For 14 crystals that contain aluminium, the volume per atom, formation energy and density were calculated with PBE using VASP, and the table gives the results.

```
crystal         structure  volume per atom (Å³)  formation energy (eV/atom)  density (g/cm³)
Al3SbAs2             C222                  25.7                       −0.35            3.804
Sc6Al3InN10          Amm2                  10.9                       −1.35            4.604
LaNbAl2O7            Cmcm                  12.2                       −2.92            4.940
AlInO3                 Cm                  11.8                       −2.16            5.358
TiNbAl4CuRu          Pmm2                  15.2                       −0.31            5.633
AlIn5AsPN4             Cm                  18.3                       −0.04            5.774
TaNb2Al7Cu             Cm                  16.0                       −0.27            5.840
ScAl2Ga2In3O12         R3                  10.9                       −2.19            5.892
Al2Cu2Ag              R3m                  14.7                       −0.06            6.526
Nb4AlC3          P6_3/mmc                  13.0                       −0.64            6.933
Al3CoRh2            P-3m1                  12.9                       −0.90            7.393
Zr2NbMn8Al           P3m1                  13.4                       −0.22            7.642
Ta4AlTe4Se4         F-43m                  25.7                       −0.60            7.827
Ti3Al4W9               C2                  15.7                       −0.12           12.595
```

Split by whether they contain oxygen, the crystals differ in mean volume per atom: 11.6 Å³ for those 3, 16.5 Å³ for the others. Crystals with a higher formation energy mostly have a larger volume per atom as well. Compare Al2Cu2Ag with Ta4AlTe4Se4: the formation energy is −0.06 eV/atom against −0.60 eV/atom, while the volume per atom is 14.7 Å³ against 25.7 Å³, so Al2Cu2Ag has the smaller volume per atom despite the higher formation energy.